# Crystals that contain aluminium: minimum direct gaps

Listed below are 13 crystals that contain aluminium with their minimum direct gaps. The values were calculated in PySCF 2.15.1 at the RPBE level. The geometries used here came from an earlier relaxation with PBEsol. Unlike the other columns, the mean atomic mass followed directly from the chemical formula.

```
crystal     structure  minimum direct gap (eV)  mean atomic mass (u)
NaAlH4       P4_2/nmc                    4.257                   9.0
AlGaO3             Cm                    3.286                  28.9
AlCuO2       P6_3/mmc                    2.667                  30.6
Al3As2P          P3m1                    2.214                  43.6
AlAs      zinc blende                    2.026                  51.0
AlAuO2       P6_3/mmc                    1.960                  64.0
AlSb      zinc blende                    1.604                  74.4
AlInAsP           R3m                    0.857                  61.9
ScAlN2         P4/mmm                    0.743                  25.0
InAlSb2         P-4m2                    0.629                  96.3
AlIn2As3           Cc                    0.487                  80.2
Sc3AlN4          Cmmm                    0.305                  27.2
Sc5AlN6          P2/m                    0.177                  28.0
```

Within this table, no clear connection was found between the minimum direct gap of a crystal and its mean atomic mass.